### Computed Debye temperature and maximum zone-centre phonon frequency without LO shift for crystals that contain tin

The table below lists the Debye temperature and maximum zone-centre phonon frequency without LO shift of 8 crystals that contain tin, all of which were calculated with PET-OMAD-S in UPET 0.3.1.

```
crystal,structure,elastic Debye temperature (K),"max. phonon at Γ, no LO shift (cm⁻¹)"
AuPdSn8,C222,135.6,157.07
Al3Sn,P6_3/mmc,170.9,245.77
Cu2AuSn,Ama2,206.2,195.45
CaIn2Sn,P4/mmm,210.2,185.77
Cu2ZnSnS4,I-42m,302.4,338.92
TiSnS4,Imma,311.9,348.74
Si2Sn,P3m1,329.7,447.34
Sn3N4,I-43d,341.6,698.81
```

Of all the crystals listed, Sn3N4 shows the highest maximum zone-centre phonon frequency without LO shift (698.81 cm⁻¹) and AuPdSn8 the lowest (157.07 cm⁻¹). The maximum zone-centre phonon frequency without LO shift and the Debye temperature broadly rise together: crystals whose maximum zone-centre phonon frequency without LO shift is higher usually also have a higher Debye temperature. One pair that departs from this trend is Al3Sn and CaIn2Sn. Although the maximum zone-centre phonon frequency without LO shift of Al3Sn is higher (245.77 cm⁻¹ compared with 185.77 cm⁻¹), its Debye temperature of 170.9 K is lower than the 210.2 K found for CaIn2Sn.